### Crystals of space group P4/mmm that contain germanium: Fermi velocities

Below are calculated values of Fermi velocities for 7 crystals of space group P4/mmm that contain germanium. The calculations used LDA in FLEUR MaX-R8.1. Structures were relaxed beforehand with PBEsol. Unlike the other columns, the mean atomic mass follows directly from the formula.

| crystal | mean Fermi velocity (×10⁵ m/s) | mean atomic mass (u) |
|---|---|---|
| TaRu2Ge | 2.6 | 113.93 |
| HfRu2Ge | 2.8 | 113.31 |
| VCd2Ge | 2.9 | 87.10 |
| TiRu2Ge | 3.4 | 80.66 |
| VZn2Ge | 3.0 | 63.58 |
| VCu2Ge | 3.2 | 62.67 |
| VAl2Ge | 3.3 | 44.38 |

TiRu2Ge has the highest Fermi velocity in the table, at 3.4 ×10⁵ m/s. TaRu2Ge has the lowest, at 2.6 ×10⁵ m/s. A higher mean atomic mass usually goes with a lower Fermi velocity here. This is a tendency, not a strict rule. TiRu2Ge has a higher mean atomic mass than VCu2Ge, at 80.66 u against 62.67 u. Yet its Fermi velocity is higher, at 3.4 ×10⁵ m/s against 3.2 ×10⁵ m/s.